Table of density of states near the Fermi level, density and mean nearest-neighbour distance for crystals of space group I4/mmm

The table lists the density of states near the Fermi level, density and mean nearest-neighbour distance of 10 crystals of space group I4/mmm, as calculated with mBEEF in VASP 6.6.1. Values of mean atomic mass are taken from the formula and were not calculated.

```
crystal  DOS within 0.2 eV of the Fermi level (states/eV per atom)  density (g/cm³)  mean nearest-neighbour distance (Å)  mean atomic mass (u)
TaNb6                                                          1.5            10.01                                 2.83                105.48
Ti2Ta3                                                         1.8            12.47                                 2.79                127.72
InAu2                                                          0.3            14.94                                 2.78                169.59
Ta3Mo2                                                         0.8            14.90                                 2.74                146.95
Au2Sn                                                          0.3            14.60                                 2.73                170.88
NbAl3                                                          0.1             4.64                                 2.70                 43.46
TaAl3                                                          0.2             7.07                                 2.70                 65.47
Ti3WC4                                                         0.3             7.80                                 2.15                 46.94
Ti3MoC4                                                        0.3             5.96                                 2.15                 35.95
Ti3VC4                                                         0.3             5.18                                 2.13                 30.32
```

The largest mean nearest-neighbour distance in the table is found for TaNb6 (2.83 Å), the smallest for Ti3VC4 (2.13 Å). In general, the mean nearest-neighbour distance is larger where the mean atomic mass is higher. Not all crystals follow this pattern. For Au2Sn, the mean atomic mass is 170.88 u and thus higher than the 105.48 u of TaNb6, while the mean nearest-neighbour distance of Au2Sn (2.73 Å) is smaller than that of TaNb6 (2.83 Å).